We calculated the density, mean nearest-neighbour distance and formation energy of 17 crystals that contain hafnium with PBEsol, running the calculations in VASP 6.6.1. The table gathers the results. One column needs no calculation at all: the mean atomic mass comes straight from the formula.

| crystal | structure | mean atomic mass (u) | density (g/cm³) | mean nearest-neighbour distance (Å) | formation energy (eV/atom) |
|---|---|---|---|---|---|
| HfMoO5 | I4mm | 51 | 4.4 | 1.855 | −2.5301 |
| HfSi2GeO8 | P1 | 36 | 6.0 | 1.790 | −2.7012 |
| Sr3HfSn2O9 | P4/mmm | 55 | 6.7 | 2.201 | −2.7016 |
| BaHfAl2O6 | Imm2 | 47 | 7.2 | 1.983 | −3.0941 |
| HfZnCu2O4 | P-3m1 | 54 | 7.3 | 1.876 | −1.4960 |
| Ba4Zr2HfPbO12 | I4/mmm | 65 | 7.4 | 2.252 | −3.0484 |
| HfNb2Si3 | Cmmm | 75 | 7.8 | 2.610 | −0.4368 |
| SrHfPb2O6 | Fm-3m | 78 | 8.0 | 2.259 | −1.6897 |
| Hf3SiGe2N8 | C2/m | 59 | 8.6 | 1.991 | −0.9289 |
| HfTi2N3 | C2/c | 53 | 8.7 | 2.130 | −1.9396 |
| ZrHf2GeO8 | R3m | 54 | 8.7 | 2.117 | −2.9520 |
| HfCu2WO6 | R-3 | 59 | 8.8 | 1.960 | −2.0091 |
| Hf2TaNbB8 | Pmmm | 60 | 10.6 | 2.015 | −0.9291 |
| Zr2Hf3CrN6 | P2/m | 71 | 10.7 | 2.188 | −1.6854 |
| HfZn2 | cubic Laves | 103 | 10.9 | 2.704 | −0.2341 |
| Hf2Ti2ZnAu | Cm | 119 | 11.2 | 2.787 | −0.2918 |
| HfRuWN3 | I4mm | 84 | 13.0 | 2.027 | −0.5040 |

In this table, mean nearest-neighbour distance and mean atomic mass tend to move in the same direction, with a larger mean nearest-neighbour distance in most cases pairing with a higher mean atomic mass. Not every pair follows this rule. HfTi2N3 has a larger mean nearest-neighbour distance than HfCu2WO6 (2.130 Å against 1.960 Å), yet its mean atomic mass is lower: 53 u against 59 u. A second case worth looking at involves Sr3HfSn2O9 and HfRuWN3. Here Sr3HfSn2O9 has the larger mean nearest-neighbour distance, with 2.201 Å against 2.027 Å for HfRuWN3. Its mean atomic mass, however, is lower, at 55 u compared with 84 u for HfRuWN3. Of all the crystals listed, Hf2Ti2ZnAu has the largest mean nearest-neighbour distance and HfSi2GeO8 the smallest mean nearest-neighbour distance, with 2.787 Å and 1.790 Å.